The following 13 crystals that contain selenium were calculated with MACE-MPA-0+D3(BJ). The program was MACE. The table shows their longitudinal speed of sound and minimum optical phonon frequency.

| crystal | structure | longitudinal speed of sound (km/s) | min. optical phonon at Γ (cm⁻¹) |
|---|---|---|---|
| LiMg2AlSe4 | I-42m | 4.58 | 72.3 |
| NbCu3Te3Se | R3m | 3.19 | 55.0 |
| Sb4Te4SeS | P2/m | 2.97 | 49.7 |
| Al3GaSe6 | R3 | 4.80 | 71.6 |
| Al2SeS2 | Imm2 | 5.18 | 59.7 |
| Sr3SeO2 | P-3m1 | 4.69 | 74.5 |
| NbAu3Te3Se | R3m | 2.43 | 16.5 |
| Mg2AlAgSe4 | I-42m | 4.25 | 36.5 |
| InSb3Te4Se2 | Cm | 2.82 | 40.6 |
| Mg2Pb3SeS4 | R3m | 3.95 | 37.1 |
| Hg3SeS2 | C2 | 2.30 | 30.6 |
| Na2Al2SeS3 | C2 | 4.50 | 81.4 |
| NbAg3Te3Se | R3m | 2.66 | 16.8 |

The longitudinal speed of sound and the minimum optical phonon frequency tend to rise together. Where the longitudinal speed of sound is higher, the minimum optical phonon frequency is mostly higher too. Compare Al2SeS2 and Na2Al2SeS3. The longitudinal speed of sound of Al2SeS2 is higher, at 5.18 km/s against 4.50 km/s. Yet its minimum optical phonon frequency is lower: 59.7 cm⁻¹ against 81.4 cm⁻¹. Another exception appears when Mg2AlAgSe4 is compared with Sb4Te4SeS. Mg2AlAgSe4 has a higher longitudinal speed of sound (4.25 km/s against 2.97 km/s). Its minimum optical phonon frequency is still lower (36.5 cm⁻¹ against 49.7 cm⁻¹). Calculations of this kind do not show whether all of these crystals can be made. Some of them exist only on paper.